The distance to the site's neighbours and change in volume per atom listed here for 8 chlorine-doped crystals are calculated values (PET-OMat-S, UPET).

```
crystal   crystal structure                      defect  mean distance to neighbours (Å)  change in volume (%)
Pb3TeS2               P-3m1  Cl-doped, cell of 24 atoms                           3.2508                -0.673
AgSnSe2                R-3m  Cl-doped, cell of 28 atoms                           2.9809                 1.019
KY2CuS4                Cmcm  Cl-doped, cell of 32 atoms                           2.9373                 0.168
TiWC2                  R-3m  Cl-doped, cell of 52 atoms                           2.5056                 2.548
Ba3Zr2O7             I4/mmm  Cl-doped, cell of 24 atoms                           2.4843                 5.333
ZnO                wurtzite  Cl-doped, cell of 36 atoms                           2.4248                 3.569
AlInO3                  R-3  Cl-doped, cell of 40 atoms                           2.3699                 3.836
BN              zinc blende  Cl-doped, cell of 32 atoms                           1.8887                 3.688
```

The largest distance to the site's neighbours belongs to Cl-doped Pb3TeS2, at 3.2508 Å, and the smallest distance to the site's neighbours to Cl-doped BN, at 1.8887 Å. On the whole, the distance to the site's neighbours is smaller for crystals whose change in volume per atom is larger. Not every pair fits. Although the change in volume per atom of Cl-doped Ba3Zr2O7 is larger than that of Cl-doped BN (5.333 %, 3.688 %), its distance to the site's neighbours, 2.4843 Å, is larger than the 1.8887 Å of Cl-doped BN.